This table gathers the gap between filled and empty levels and defect formation energy of 7 point defects in crystals that contain tin, all computed at the PBEsol level with VASP.

| crystal | crystal structure | defect | gap between filled and empty levels (eV) | defect formation energy (eV) |
|---|---|---|---|---|
| Ti2MnSnO6 | R3 | Mn-on-Sn antisite, cell of 40 atoms | 1.022 | -0.27 |
| Si2GeSn | Pmm2 | Ge-on-Sn antisite (site 2 of 2), cell of 24 atoms | 0.093 | -0.18 |
| Si5GeSn2 | Cmm2 | Si-on-Ge antisite, cell of 32 atoms | 0.124 | 0.09 |
| Si5Sn | I-4m2 | Si-on-Sn antisite, cell of 30 atoms | 0.325 | 0.10 |
| BeCdSn2As4 | I-42m | Sn vacancy, cell of 31 atoms | 0.000 | 3.51 |
| CsRbSnCl6 | F-43m | Rb vacancy, cell of 35 atoms | 0.000 | 5.42 |
| Si4SnC5 | I-4 | Si vacancy, cell of 29 atoms | 0.028 | 8.11 |

As a rule, though not without exceptions, the defect formation energy falls as the gap between filled and empty levels rises. The trend fails for the Si-on-Sn antisite in Si5Sn against the Ge-on-Sn antisite in Si2GeSn: the Si-on-Sn antisite in Si5Sn leads in gap between filled and empty levels (0.325 eV against 0.093 eV), but its defect formation energy is higher (0.10 eV against -0.18 eV). These energies describe neutral defects, where atoms are exchanged with the pure elements.